### Values of densities of states near the Fermi level for crystals that contain lanthanum

The table below lists the densities of states near the Fermi level of 12 crystals that contain lanthanum, calculated with WC in FLEUR MaX-R8.1. Structural relaxation preceded the calculations and was carried out with r2SCAN. The chemical formula fixes the mean atomic mass, so this quantity requires no calculation.

| crystal | mean atomic mass (u) | DOS within 0.2 eV of the Fermi level (states/eV per atom) |
|---|---|---|
| Li3La (Cu3Au type) | 39.9 | 1.6 |
| LaIr5 (P6/mmm) | 183.3 | 1.3 |
| LaSi (Pnma) | 83.5 | 0.9 |
| LaGe (Pnma) | 105.8 | 0.9 |
| LaCoO3 (cubic perovskite) | 49.2 | 0.8 |
| LaFeAsO (P4/nmm) | 71.4 | 0.6 |
| LaH2 (fluorite) | 47.0 | 0.3 |
| LaNiO3 (cubic perovskite) | 49.1 | 0.3 |
| La2TiCoO6 (Fm-3m) | 48.1 | 0.2 |
| La2AsO2 (I4/mmm) | 76.9 | 0.2 |
| LaAuO3 (cubic perovskite) | 76.8 | 0.2 |
| La2BiN (P4/nmm) | 125.2 | 0.1 |

Knowing the mean atomic mass of a crystal in this table gives little indication of its density of states near the Fermi level. Of the crystals listed, Li3La has the highest density of states near the Fermi level, at 1.6 states/eV per atom, and La2BiN has the lowest, at 0.1 states/eV per atom.